The table lists the lattice parameters a of 11 crystals of space group P4/mbm that contain oxygen, calculated with MACE-MPA-0 in MACE 0.3.16. The mean atomic mass is not a calculated result but follows directly from the formula.

| crystal | mean atomic mass (u) | a (Å) |
|---|---|---|
| ReWO6 | 58 | 5.37 |
| LiTaO3 | 47 | 5.43 |
| NaSbO3 | 39 | 5.47 |
| SrTiO3 | 37 | 5.57 |
| AgSbO3 | 56 | 5.58 |
| Sr2MgWO6 | 48 | 5.61 |
| Sr2RuSnO6 | 49 | 5.62 |
| Sr2NbRuO6 | 47 | 5.66 |
| SrNbO3 | 46 | 5.73 |
| SrHfO3 | 63 | 5.78 |
| SrZrO3 | 45 | 5.84 |

SrZrO3 shows the largest lattice parameter a in the table (5.84 Å). The smallest lattice parameter a belongs to ReWO6 (5.37 Å). The data give no clear connection between mean atomic mass and lattice parameter a. The 7 crystals that contain strontium have a mean lattice parameter a of 5.69 Å, against 5.46 Å for the others. The group series SrTiO3 5.57 Å, SrZrO3 5.84 Å, SrHfO3 5.78 Å shows no monotonic trend in the lattice parameter a.